# Arsenic-doped crystals that contain germanium: substitution energy, distance to the site's neighbours and change in volume per atom

We report here the substitution energy, distance to the site's neighbours and change in volume per atom of 13 arsenic-doped crystals that contain germanium. Each value comes from a PET-OMAD-S calculation run in UPET.

| crystal | crystal structure | defect | substitution energy (eV) | mean distance to neighbours (Å) | change in volume (%) |
|---|---|---|---|---|---|
| V6OsGe | Pm-3 | As-doped, cell of 32 atoms | -0.4 | 2.6314 | -0.132 |
| LaIrGe3 | I4mm | As-doped, cell of 25 atoms | -0.2 | 2.3968 | 0.240 |
| Si2Ge3C | P3m1 | As-doped, cell of 24 atoms | 0.1 | 2.4039 | 0.379 |
| CaAu2Ge2 | I4/mmm | As-doped, cell of 25 atoms | 0.1 | 2.6510 | 0.371 |
| WSiGe | Pmmn | As-doped, cell of 24 atoms | 0.3 | 2.6904 | 0.134 |
| Si5Ge | C2/m | As-doped, cell of 36 atoms | 0.3 | 2.4406 | 0.308 |
| Cu3Ge | P-6m2 | As-doped, cell of 36 atoms | 0.3 | 2.6671 | 0.461 |
| Si5Ge7 | R3 | As-doped, cell of 24 atoms | 0.4 | 2.4747 | 1.055 |
| Si9Ge5 | R3m | As-doped, cell of 42 atoms | 0.4 | 2.4287 | 0.117 |
| Si9Ge | R3m | As-doped, cell of 30 atoms | 0.5 | 2.4311 | 0.408 |
| WMo3Si4Ge4 | P4mm | As-doped, cell of 24 atoms | 0.8 | 2.6772 | 0.838 |
| W3Si5Ge | Fmm2 | As-doped, cell of 27 atoms | 1.0 | 2.6586 | 0.745 |
| Si3GeC4 | P3m1 | As-doped, cell of 32 atoms | 2.8 | 2.1950 | 4.817 |

The substitution energy and the change in volume per atom tend to rise together: a higher substitution energy usually comes with a larger change in volume per atom. Against this trend, As-doped Si9Ge5 has a higher substitution energy than As-doped Si2Ge3C (0.4 eV versus 0.1 eV), and still the change in volume per atom of As-doped Si9Ge5 is smaller: 0.117 % against 0.379 %. At the upper end of the change in volume per atom column stands As-doped Si3GeC4 with 4.817 %. At the lower end stands As-doped V6OsGe with -0.132 %. Defect energies here refer to neutral defects and to exchange of atoms with the pure elements.